# Films that contain molybdenum: density of states near the Fermi level, mean nearest-neighbour distance and surface energy

For 8 films that contain molybdenum, the density of states near the Fermi level, mean nearest-neighbour distance and surface energy were calculated with PBEsol, using GPAW, and the results are collected in the table.

```
crystal	crystal structure	film	DOS within 0.2 eV of the Fermi level (states/eV per atom)	mean nearest-neighbour distance (Å)	surface energy (J/m²)
W3Mo2(001)	C2/m	14.9 Å	0.7	2.663	3.671
Nb2WMo2(10-11)	R-3m	11.3 Å	0.8	2.674	3.351
CrMo(010)	Cmmm	8.5 Å	1.1	2.491	3.074
WMoSi4(001)	I4_1/amd	11.7 Å	0.4	2.548	2.711
TiMo2Si6(001)	C222	12.9 Å	0.5	2.503	2.320
TiMoSi2(100)	P2_1/m	9.7 Å	0.7	2.501	1.850
TiMoSi2Ge2(100)	C2	6.3 Å	0.7	2.544	1.837
KAgMo2C2(11-20)	P-6m2	7.8 Å	0.5	2.223	1.182
```

Crystals with a higher surface energy tend to have a larger mean nearest-neighbour distance as well. The surface energy of CrMo(010) is higher than that of TiMoSi2Ge2(100), 3.074 J/m² compared with 1.837 J/m², and still its mean nearest-neighbour distance is smaller: 2.491 Å for CrMo(010), 2.544 Å for TiMoSi2Ge2(100). A mean surface energy of 3.244 J/m² is found for the 3 crystals that contain tungsten, compared with 2.053 J/m² for all others.